Here are 13 crystals of four elements. Their minimum direct gap, maximum zone-centre phonon frequency without LO shift and effective electron mass were calculated with PBE in the unnamed code.

```
crystal,structure,minimum direct gap (eV),"max. phonon at Γ, no LO shift (cm⁻¹)",electron mass (mₑ)
K2SnPbBr6,P4/mmm,1.04,150.9,0.2
YGaIn2O6,P-6m2,1.51,650.7,0.2
ZnAl6SiN8,Pm,3.78,849.3,0.3
Sc3AlGa2N6,Cm,2.43,723.3,0.3
YAlInN3,P3m1,1.86,612.3,0.4
Ca2ZrHfO6,P4/mmm,3.74,799.8,0.5
Na3PSe2S2,Fmm2,1.60,523.5,0.7
ZrTi2Pb3O9,P4/mmm,1.68,704.2,0.8
La2ScAl3O9,P-3m1,2.21,799.0,0.9
MgZrSeC,P3m1,1.18,759.6,1.0
K4NbSbO6,P3,2.89,777.1,1.7
KLuTi2O6,Amm2,2.90,743.0,1.8
Mg2TiSiO6,R3,3.45,703.8,2.1
```

ZnAl6SiN8 has the highest maximum zone-centre phonon frequency without LO shift (849.3 cm⁻¹), K2SnPbBr6 the lowest (150.9 cm⁻¹). Where the maximum zone-centre phonon frequency without LO shift is higher, the minimum direct gap is mostly larger as well.

An exception: La2ScAl3O9 has a higher maximum zone-centre phonon frequency without LO shift than Mg2TiSiO6 (799.0 cm⁻¹, 703.8 cm⁻¹), and still its minimum direct gap is smaller (2.21 eV, 3.45 eV). ZrTi2Pb3O9 and Mg2TiSiO6 have nearly the same maximum zone-centre phonon frequency without LO shift (704.2 cm⁻¹, 703.8 cm⁻¹) but clearly different minimum direct gap: 1.68 eV vs 3.45 eV.